FLEUR calculations with PBE give the degree of spin polarisation near the Fermi level and maximum atomic spin moment listed here for 9 crystals that contain vanadium. Atomic positions and cells were first relaxed with PBEsol. The mean atomic mass follows directly from the composition and was not calculated.

| crystal | structure | mean atomic mass (u) | degree of spin polarisation (%) | max. spin moment of an atom (μB) |
|---|---|---|---|---|
| KVSe2 | R3m | 62.00 | 100 | 1.874 |
| V2Ge2Te5 | P-3m1 | 98.35 | 95 | 2.007 |
| VSe | wurtzite | 64.96 | 88 | 2.416 |
| VBiTe4 | C2/m | 128.39 | 42 | 1.471 |
| ZrVIrSi2 | I-4m2 | 78.11 | 41 | 1.529 |
| ZrVN2 | P4/mmm | 42.55 | 41 | 0.980 |
| ZrVCN | P3m1 | 42.05 | 10 | 0.328 |
| Nb2VC | P6_3/mmc | 62.19 | 8 | 1.310 |
| VMn | WC type | 52.94 | 8 | 1.344 |

Crystals with a higher degree of spin polarisation near the Fermi level mostly have a larger maximum atomic spin moment as well. The trend fails for KVSe2 against VSe. Degree of spin polarisation near the Fermi level: 100 % and 88 %. Maximum atomic spin moment: 1.874 μB and 2.416 μB. So KVSe2 has the higher degree of spin polarisation near the Fermi level, yet its maximum atomic spin moment is smaller.